### Calculated volume per atom and lattice parameter c of crystals of space group I-4m2

For 11 crystals of space group I-4m2, the following table gives the volume per atom and lattice parameter c. All values were calculated with PBEsol+D3, using GPAW 26.7.0.

| crystal | volume per atom (Å³) | c (Å) |
|---|---|---|
| Zn3Te2Se | 25.2 | 17.4360 |
| Ga3SbAs2 | 24.4 | 17.3309 |
| Mg3Te2Se | 29.9 | 18.3954 |
| Ga3As2P | 21.8 | 16.7322 |
| Si3GeC2 | 13.1 | 14.8460 |
| GaIn2P3 | 23.2 | 17.1708 |
| Cd3Te2Se | 30.8 | 18.6112 |
| AlIn2Sb2As | 29.8 | 18.6070 |
| AlIn2Sb2P | 28.8 | 18.4058 |
| AlGa2As3 | 22.6 | 16.9526 |
| GaB2PN2 | 9.6 | 13.0174 |

Looking down the column for volume per atom, we find the largest value for Cd3Te2Se (30.8 Å³) and the smallest for GaB2PN2 (9.6 Å³). There is a tendency for lattice parameter c and volume per atom to go together: a larger lattice parameter c generally comes with a larger volume per atom.

Compare AlIn2Sb2As with Mg3Te2Se. The lattice parameter c of AlIn2Sb2As is 18.6070 Å, that of Mg3Te2Se 18.3954 Å, and yet the volume per atom of AlIn2Sb2As (29.8 Å³) is smaller than that of Mg3Te2Se (29.9 Å³). The 3 crystals that contain selenium have a mean volume per atom of 28.6 Å³, the others one of 21.7 Å³.